Listed are 8 crystals that contain nickel with their longitudinal speed of sound and elastic constant C13, as calculated with EAM in LAMMPS.

```
crystal,structure,longitudinal speed of sound (km/s),C13 (GPa)
CoNiCu,P3m1,5.28,83
Al7Co2Ni2Cu4,P3m1,5.12,71
FeNi2,P-6m2,5.01,65
CoNi2Pd,R3m,5.00,103
Fe2CoNi,P-6m2,4.98,77
NiCu2Pt,I4/mmm,4.38,156
NiCu2Pt,R3m,3.98,90
NiPt2W,P4/mmm,3.95,206
```

Of the crystals listed, CoNiCu has the highest longitudinal speed of sound (5.28 km/s) and NiPt2W the lowest longitudinal speed of sound (3.95 km/s). In most cases, the elastic constant C13 decreases as the longitudinal speed of sound increases. The trend does not hold for CoNiCu and FeNi2. With 5.28 km/s against 5.01 km/s, the longitudinal speed of sound of CoNiCu is higher, while its elastic constant C13, 83 GPa against 65 GPa, is higher. With almost equal longitudinal speed of sound, 3.98 km/s for NiCu2Pt (R3m) and 3.95 km/s for NiPt2W, the two differ clearly in elastic constant C13: 90 GPa against 206 GPa.